For 6 crystals that contain nitrogen, band gap and mean nearest-neighbour distance were computed at the revPBE+D3 level with GPAW 26.7.0, as listed below. Mean atomic mass comes from the formula, not from the calculations. As is usual for revPBE+D3, these band gaps are likely smaller than the measured ones.

| crystal | band gap (eV) | mean atomic mass (u) | mean nearest-neighbour distance (Å) |
|---|---|---|---|
| Cu2NF (P-4m2) | 0.00 | 40 | 1.9610 |
| InN (wurtzite) | 0.00 | 64 | 2.1682 |
| GaN (zinc blende) | 1.57 | 42 | 1.9794 |
| GaN (wurtzite) | 1.71 | 42 | 1.9788 |
| GaAlN2 (Pmc2_1) | 2.87 | 31 | 1.9157 |
| AlN (wurtzite) | 4.19 | 20 | 1.8956 |

AlN 4.19 eV, GaN (wurtzite) 1.71 eV, InN 0.00 eV. The band gap decreases at every step down the group. A larger mean nearest-neighbour distance tends to go with a smaller band gap in this set. Compare GaN (zinc blende) with Cu2NF: mean nearest-neighbour distance 1.9794 Å and 1.9610 Å, band gap 1.57 eV and 0.00 eV. Here the larger mean nearest-neighbour distance comes with the larger band gap.